The following 9 point defects in crystals that contain oxygen are listed with their outward shift of the neighbours, maximum gap near the Fermi level, defect formation energy and maximum shift of a host atom, as calculated with HSE06 in the unnamed program.

```
crystal       crystal structure                                      defect  mean outward shift of neighbours (Å)  max. gap near the Fermi level (eV)  defect formation energy (eV)  max. shift of a host atom (Å)
InAgSe2O8                  C2/m   O vacancy (site 1 of 3), cell of 35 atoms                                −0.143                                3.15                          1.01                           0.62
Ga4CdO7                    C2/c  Ga vacancy (site 2 of 2), cell of 23 atoms                                 0.212                                2.48                         10.06                           0.54
LiH3C3N3ClO3                R3m                 H vacancy, cell of 27 atoms                                −0.401                                2.95                          3.11                           0.41
Sr3GeO5                   P-43m                Ge vacancy, cell of 35 atoms                                 0.357                                2.41                         10.42                           0.36
PbTiO3                   P2_1/m   O vacancy (2-fold site), cell of 29 atoms                                 0.042                                1.98                          4.53                           0.33
CdSiSnO5                   C2/c         Si-on-Sn antisite, cell of 48 atoms                                −0.216                                3.91                         −2.33                           0.26
Y3Sc2Al3O12               Ia-3d         Sc-on-Al antisite, cell of 80 atoms                                 0.173                                6.28                         −0.46                           0.19
CaHf2PbO6                  Imm2         Ca-on-Pb antisite, cell of 40 atoms                                −0.118                                4.72                         −4.40                           0.17
LaBiTeO2                   I4mm         Bi-on-La antisite, cell of 25 atoms                                −0.050                                1.40                          5.82                           0.06
```

Among these crystals, the defect formation energy is highest for the Ge vacancy in Sr3GeO5 and lowest for the Ca-on-Pb antisite in CaHf2PbO6, at 10.42 eV and −4.40 eV respectively. There is a tendency for the defect formation energy to be lower where the maximum gap near the Fermi level is larger. The trend does not hold everywhere. Compared with the O vacancy in PbTiO3, the Ga vacancy in Ga4CdO7 has a larger maximum gap near the Fermi level (2.48 eV against 1.98 eV), but its defect formation energy is higher (10.06 eV against 4.53 eV).